# Crystals that contain sulfur: formation energy, band gap and volume per atom

Using SIESTA at the optB88-vdW level, we obtained the formation energy, band gap and volume per atom of 9 crystals that contain sulfur, as listed below.

```
crystal            formation energy (eV/atom)  band gap (eV)  volume per atom (Å³)
Hg6Se5S (Cm)                           -0.263           0.00                30.508
TaMo3S8 (P-6m2)                        -1.254           0.00                18.655
TaNbS5 (Amm2)                          -0.837           0.00                24.877
Na2LiBi3S6 (C2/m)                      -0.985           1.46                23.751
HfMoS4 (P-6m2)                         -1.408           0.00                20.065
CdS (WC type)                          -0.543           0.00                21.453
Mg2InCuS4 (I-42m)                      -1.190           1.14                22.720
ZrTiS6 (Pm)                            -1.386           0.64                20.190
GeBiSbS4 (Cm)                          -0.524           0.33                24.613
```

A higher formation energy is, for most entries, accompanied by a larger volume per atom. For CdS and Na2LiBi3S6, the trend does not hold: the formation energy is -0.543 eV/atom for CdS and -0.985 eV/atom for Na2LiBi3S6, whereas the volume per atom is 21.453 Å³ and 23.751 Å³, respectively, so the volume per atom of CdS is smaller. At 30.508 Å³, the volume per atom of Hg6Se5S is the largest in the table. That of TaMo3S8, 18.655 Å³, is the smallest. Calculations of this kind do not show whether all of these crystals can be made, and some of them exist only on paper.